Below are 10 films with (111) faces. For each one, the table shows the band gap and ionisation energy that come out of our PBEsol calculations in GPAW 26.7.0. We take the crystal structures as relaxed beforehand with PBE, and compute everything here on top of them.

| crystal | crystal structure | film | band gap (eV) | ionisation energy (eV) |
|---|---|---|---|---|
| CdF2(111) | fluorite | 15.8 Å | 2.87 | 8.29 |
| CaF2(111) | – | 13 Å, F at the surface | 6.64 | 8.07 |
| Ca2BrF3(111) | – | 13 Å, Br at the surface | 4.16 | 7.53 |
| BaF2(111) | fluorite | 14.4 Å | 6.14 | 7.27 |
| Cs2PbCl6(111) | Fm-3m | 18.8 Å | 1.47 | 6.95 |
| Rb2TiCl6(111) | Fm-3m | 17.7 Å | 2.18 | 6.70 |
| Rb2SnBr6(111) | Fm-3m | 19.1 Å | 1.35 | 6.27 |
| TeS3(111) | Im-3m | 9.6 Å | 0.16 | 5.40 |
| Si(111) | diamond | 6.3 Å, H-capped | 1.43 | 4.80 |
| Cu2O(111) | Pn-3m | 5.0 Å | 0.73 | 4.80 |

- The 4 crystals that contain fluorine have a mean ionisation energy of 7.79 eV, and the others have one of 5.82 eV.
- If we compare any two crystals, the one with the larger band gap most often has the higher ionisation energy as well.
- Compare BaF2(111) with CdF2(111). With 6.14 eV against 2.87 eV, BaF2(111) has the larger band gap, yet its ionisation energy of 7.27 eV comes out lower than the 8.29 eV we find for CdF2(111).